## Computed maximum atomic spin moment and gap between filled and empty levels for point defects in crystals that contain sulfur

The following table gives calculated values for 6 point defects in crystals that contain sulfur. The maximum atomic spin moment and gap between filled and empty levels were computed with WC, and all runs were performed with GPAW 26.7.0. The geometries were not relaxed in the present calculations. They had been relaxed earlier with PBE.

```json
[
  {"crystal": "LiCrSeS", "crystal structure": "R3m", "defect": "Li interstitial, cell of 29 atoms", "max. spin moment of an atom (μB)": 2.88, "gap between filled and empty levels (eV)": 0.0},
  {"crystal": "CaS", "crystal structure": "zinc blende", "defect": "As-doped, cell of 32 atoms", "max. spin moment of an atom (μB)": 0.26, "gap between filled and empty levels (eV)": 0.0},
  {"crystal": "Co3Sn2S2", "crystal structure": "R-3m", "defect": "Co vacancy, cell of 27 atoms", "max. spin moment of an atom (μB)": 0.17, "gap between filled and empty levels (eV)": 0.0},
  {"crystal": "Na6Sn2S7", "crystal structure": "C2/c", "defect": "In-doped, cell of 30 atoms", "max. spin moment of an atom (μB)": 0.14, "gap between filled and empty levels (eV)": 0.0},
  {"crystal": "K6BiSbS8", "crystal structure": "Cm", "defect": "16.7% Sr", "max. spin moment of an atom (μB)": 0.13, "gap between filled and empty levels (eV)": 0.1},
  {"crystal": "ZnSnS2", "crystal structure": "–", "defect": "11.1% In, sheet", "max. spin moment of an atom (μB)": 0.13, "gap between filled and empty levels (eV)": 0.2}
]
```

A distinction can be drawn between the 3 crystals that contain tin, with a mean maximum atomic spin moment of 0.15 μB, and the rest, with 1.09 μB. Where the gap between filled and empty levels is larger, the maximum atomic spin moment is usually smaller.